# Net spin moment per atom and lattice parameter a of crystals of space group R-3 that contain fluorine

Below are the net spin moment per atom and lattice parameter a of 9 crystals of space group R-3 that contain fluorine. All values were calculated with PBEsol using the unnamed plane-wave code.

| crystal | net moment per atom (μB) | a (Å) |
|---|---|---|
| MnCoF6 | 0.8 | 5.0613 |
| CdMoF6 | 0.2 | 5.3871 |
| MgMoF6 | 0.2 | 5.5517 |
| CuMoF6 | 0.1 | 5.1166 |
| MnFeF6 | 1.0 | 5.3651 |
| MnNiF6 | 0.6 | 4.9492 |
| CrCdF6 | 0.2 | 5.1875 |
| TiMnF6 | 0.6 | 5.4238 |
| CoPtF6 | 0.4 | 5.0206 |

Across these crystals, the net spin moment per atom does not follow the lattice parameter a in any obvious direction. If we take only the 3 crystals that contain molybdenum, their mean lattice parameter a is 5.3518 Å, while the rest of the table averages 5.1679 Å.